### Summary of computed surface energy, work function and density of states near the Fermi level for films with (10-11) faces

The table lists the surface energy, work function and density of states near the Fermi level of 7 films with (10-11) faces, calculated with PBE in SIESTA.

```
crystal          crystal structure    film  surface energy (J/m²)  work function (eV)  DOS within 0.2 eV of the Fermi level (states/eV per atom)
In2Ag(10-11)                 P-3m1   8.1 Å                  0.546                 3.7                                                        0.3
Pt3Te4(10-11)                 R-3m   6.9 Å                  0.651                 4.7                                                        0.4
Ni3S2(10-11)                   R32   4.1 Å                  0.847                 4.5                                                        0.8
ZrCo6Ge6(10-11)             P6/mmm   7.6 Å                  1.546                 4.6                                                        0.8
Ti2O3(10-11)                  R-3c   8.3 Å                  1.609                 3.4                                                        0.5
Ti2O(10-11)              CdI2 type  11.4 Å                  1.703                 3.0                                                        0.6
Zr(10-11)                      hcp   9.9 Å                  1.707                 3.1                                                        1.5
```

A tendency was seen for the work function to be smaller in crystals with a higher surface energy. Compared with In2Ag(10-11), ZrCo6Ge6(10-11) had a higher surface energy (1.546 J/m² against 0.546 J/m²) but a larger work function (4.6 eV against 3.7 eV), contrary to the trend. The work function was largest for Pt3Te4(10-11) (4.7 eV) and smallest for Ti2O(10-11) (3.0 eV).